## The density of states near the Fermi level, volume per atom and density of crystals that contain gold

Using GPAW 26.7.0 at the LDA level, the density of states near the Fermi level, volume per atom and density were worked out for 10 crystals that contain gold, as the table shows. The mean atomic mass in the table was not a result of the calculations. It followed directly from the chemical formula.

```
crystal                DOS within 0.2 eV of the Fermi level (states/eV per atom)  volume per atom (Å³)  density (g/cm³)  mean atomic mass (u)
Li2AgAuSn2 (P-6m2)                                                         0.266                18.399             8.37                  92.7
LaGa3Au (I-4m2)                                                            0.261                19.371             9.34                 109.0
InAuGe (half-Heusler)                                                      0.354                21.109            10.08                 128.1
Ni4AgAuSn4 (Pm)                                                            0.357                16.097            10.47                 101.4
Cu2AgAuSn2 (I4mm)                                                          0.303                17.224            10.76                 111.6
InAuBi (half-Heusler)                                                      0.585                25.233            11.42                 173.6
ScAlAu2 (Heusler)                                                          0.439                16.827            11.49                 116.5
TiAu (P4/nmm)                                                              0.501                16.109            12.62                 122.4
YAu2 (I4/mmm)                                                              0.352                19.708            13.56                 160.9
CuAu (P4/mmm)                                                              0.294                13.993            15.46                 130.3
```

- At one end of the range was CuAu, with a density of 15.46 g/cm³. At the other was Li2AgAuSn2, with 8.37 g/cm³.
- The density and the mean atomic mass tended to go up together in this table.
- The tendency did not hold for Cu2AgAuSn2 and InAuGe. Although Cu2AgAuSn2 had the higher density, 10.76 g/cm³ against 10.08 g/cm³, its mean atomic mass was lower (111.6 u against 128.1 u).
- At first sight InAuGe might have been expected to be the denser material, since its atoms were heavier. Each of them, however, occupied 21.109 Å³ against 17.224 Å³ in Cu2AgAuSn2. With density equal to mean atomic mass over volume per atom, that tipped the balance toward Cu2AgAuSn2.